**Values of effective electron mass, band gap and volume per atom for crystals that contain lutetium**

Below are 18 crystals that contain lutetium. Their effective electron mass, band gap and volume per atom come from calculations with LDA, run in VASP. One column needs no calculation at all. The mean atomic mass comes straight from the chemical formula.

| crystal | electron mass (mₑ) | band gap (eV) | mean atomic mass (u) | volume per atom (Å³) |
|---|---|---|---|---|
| LaLuAl2O6 (Imm2) | 0.9 | 4.4 | 46.4 | 10.10 |
| LuScAl2O6 (P-3m1) | 0.4 | 4.1 | 37.0 | 10.46 |
| Lu2AlGaO6 (C2/m) | 0.4 | 3.8 | 54.3 | 10.51 |
| LuAlO3 (R-3) | 0.5 | 4.8 | 50.0 | 10.61 |
| LuScO3 (P3m1) | 1.0 | 3.7 | 53.6 | 11.21 |
| Lu2AlGaO6 (P-6m2) | 0.4 | 2.8 | 54.3 | 11.31 |
| Lu2ScAlO6 (P-6m2) | 0.8 | 3.0 | 51.8 | 11.65 |
| LuYGaN3 (P3m1) | 0.3 | 0.8 | 62.6 | 11.91 |
| LaLuMgO4 (I4mm) | 0.5 | 2.8 | 57.5 | 12.04 |
| Lu2ScGaO6 (P-6m2) | 0.8 | 2.8 | 56.1 | 12.13 |
| Lu6AlGaO12 (R-3) | 0.5 | 4.0 | 66.9 | 12.19 |
| Lu2GaInO6 (P-6m2) | 0.3 | 2.1 | 63.0 | 12.50 |
| Lu2GaInO6 (P-3m1) | 0.2 | 1.6 | 63.0 | 12.89 |
| LaLuSc2O6 (P-3m1) | 0.9 | 3.0 | 50.0 | 13.53 |
| La2LuYO6 (Pm) | 1.3 | 3.9 | 63.8 | 13.90 |
| LuInN2 (P3m1) | 0.2 | 0.9 | 79.5 | 15.39 |
| LuZn3As2P (P-6m2) | 0.1 | 0.6 | 78.8 | 23.82 |
| Cs2LiLuCl6 (R-3m) | 1.1 | 5.0 | 66.0 | 25.92 |

Compare the columns for effective electron mass and band gap. Where the effective electron mass is larger, the band gap is mostly larger too. Not every pair fits. Compare LuScO3 (effective electron mass 1.0 mₑ, band gap 3.7 eV) with LuAlO3 (effective electron mass 0.5 mₑ, band gap 4.8 eV). The effective electron mass is larger for LuScO3, and yet the band gap is smaller. A further exception comes from Lu2ScAlO6 and LuScAl2O6. Here Lu2ScAlO6 has a larger effective electron mass of 0.8 mₑ, while LuScAl2O6 has 0.4 mₑ. Even so, the band gap of Lu2ScAlO6 is smaller: 3.0 eV against 4.1 eV. Of all the crystals here, Cs2LiLuCl6 has the largest band gap, with 5.0 eV. The smallest band gap is found for LuZn3As2P, with 0.6 eV. With LDA, calculated band gaps tend to come out smaller than the measured values. We should keep one limit in mind. These calculations cannot tell us whether every crystal here can actually be made, and some exist only on paper.